**Values of work function and density of states near the Fermi level for a set of films that contain thorium**

Below are the work function and density of states near the Fermi level of 14 films that contain thorium. None of these numbers comes from experiment. They were all calculated in VASP 6.6.1 at the PBEsol level.

```
crystal             crystal structure                     film  work function (eV)  DOS within 0.2 eV of the Fermi level (states/eV per atom)
ThAg2SnP2O2(100)                    –   8 Å, Sn at the surface                4.86                                                      0.607
ThPd2Si2(100)                  I4/mmm                    6.3 Å                4.17                                                      0.617
ThHg2(11-20)                        –   7 Å, Hg at the surface                4.14                                                      0.970
ThCu2Ge2(100)                  I4/mmm                    8.3 Å                4.13                                                      0.501
Th5Ni4Pd6Si10(100)                  –  10 Å, Ni at the surface                3.98                                                      0.716
Th2Co3RuAs4(100)                    –   8 Å, Ru at the surface                3.96                                                      0.640
Th3Zn4Hg2(11-20)                    –   7 Å, Zn at the surface                3.69                                                      1.054
ThCd3(0001)                         –  10 Å, Cd at the surface                3.59                                                      0.675
Th2CoPt(001)                        –   8 Å, Pt at the surface                3.57                                                      0.730
Th4ZnCu(101)                        –   9 Å, Zn at the surface                3.43                                                      1.331
Th2Ag(101)                          –   9 Å, Ag at the surface                3.42                                                      1.338
Th3HfNi4(100)                       –  14 Å, Hf at the surface                3.35                                                      1.021
ThS(110)                    rock salt                   10.0 Å                3.05                                                      0.932
Th3LaNi4(100)                       –  14 Å, La at the surface                2.35                                                      1.041
```

In this set, ThAg2SnP2O2(100) has the largest work function: 4.86 eV. Th3LaNi4(100) lies at the other end, with 2.35 eV. A rough rule holds in this set. A larger work function tends to come with a lower density of states near the Fermi level. Treat it as a tendency only. The trend does not hold for every pair. Compare ThHg2(11-20) with ThCd3(0001). The work function of ThHg2(11-20) is 4.14 eV, that of ThCd3(0001) is 3.59 eV. But the density of states near the Fermi level of ThHg2(11-20) is higher, at 0.970 states/eV per atom against 0.675 states/eV per atom. Split the table in two. The 3 crystals that contain nickel have a mean work function of 3.23 eV. The others have a mean of 3.82 eV. Take ThHg2(11-20) and ThCu2Ge2(100). By work function they are almost twins, at 4.14 eV and 4.13 eV. By density of states near the Fermi level they differ clearly, at 0.970 states/eV per atom and 0.501 states/eV per atom.